Computed c-axis lattice thermal conductivity at 300 K, effective electron mass, formation energy and effective hole mass for crystals that contain scandium

Calculations with r2SCAN, run in the unnamed code, supply the c-axis lattice thermal conductivity at 300 K, effective electron mass, formation energy and effective hole mass of the 6 crystals that contain scandium in the table.

```
crystal,structure,c-axis lattice thermal conductivity at 300 K (W/(m K)),electron mass (mₑ),formation energy (eV/atom),hole mass (mₑ)
ScInO3,R32,10.45,0.373,-2.813,1.4
YSc3InN5,R3m,7.79,0.392,-1.654,0.4
Sc2AlIn2N5,R-3m,6.23,0.487,-1.051,0.7
Sc3AlInN5,R3m,6.97,0.500,-1.511,0.7
LaScO3,P-6m2,12.57,0.556,-3.442,1.5
ScAl5N6,P3m1,38.40,0.988,-1.620,1.4
```

Sc2AlIn2N5 has the lowest c-axis lattice thermal conductivity at 300 K of the set and ScAl5N6 the highest, with 6.23 W/(m K) and 38.40 W/(m K). The table shows a tendency for the c-axis lattice thermal conductivity at 300 K to increase along with the effective hole mass. Sc2AlIn2N5 and YSc3InN5 run against this trend: Sc2AlIn2N5 has the larger effective hole mass (0.7 mₑ against 0.4 mₑ), yet its c-axis lattice thermal conductivity at 300 K is lower, 6.23 W/(m K) against 7.79 W/(m K).